## Computed substitution energy and density of states near the Fermi level for arsenic-doped crystals

We calculated the substitution energy and density of states near the Fermi level of 8 arsenic-doped crystals with PBE in VASP. The results are collected in the table.

```
crystal      crystal structure                                                               defect  substitution energy (eV)  DOS within 0.4 eV of the Fermi level (states/eV per atom)
TiSi2                     Fddd  As-doped, +2.4% biaxial strain in the (001) plane, cell of 36 atoms                    -0.098                                                        0.4
La4BiSb                   I4mm                                           As-doped, cell of 30 atoms                    -0.137                                                        1.2
GaInP2                    C2/m                                           As-doped, cell of 36 atoms                    -0.048                                                        0.5
Si3Ge3C2                   R3m                                           As-doped, cell of 32 atoms                     0.933                                                        0.1
Si5C                      C2/m                                           As-doped, cell of 24 atoms                     0.132                                                        0.1
Ba3Al3SiGe2                R32                                           As-doped, cell of 36 atoms                    -0.639                                                        0.5
Ni3Pd3Si2Ge                P-6                                           As-doped, cell of 27 atoms                     0.843                                                        0.3
CuSi2P3                   P3m1                                           As-doped, cell of 24 atoms                     0.350                                                        0.4
```

As a tendency, the density of states near the Fermi level is lower for the crystals with a higher substitution energy. The tendency fails for As-doped Ni3Pd3Si2Ge and As-doped Si5C. Although As-doped Ni3Pd3Si2Ge has the higher substitution energy, 0.843 eV against 0.132 eV, its density of states near the Fermi level of 0.3 states/eV per atom is higher than the 0.1 states/eV per atom of As-doped Si5C.

Defect energies are for neutral defects, with atoms exchanged against the pure elements.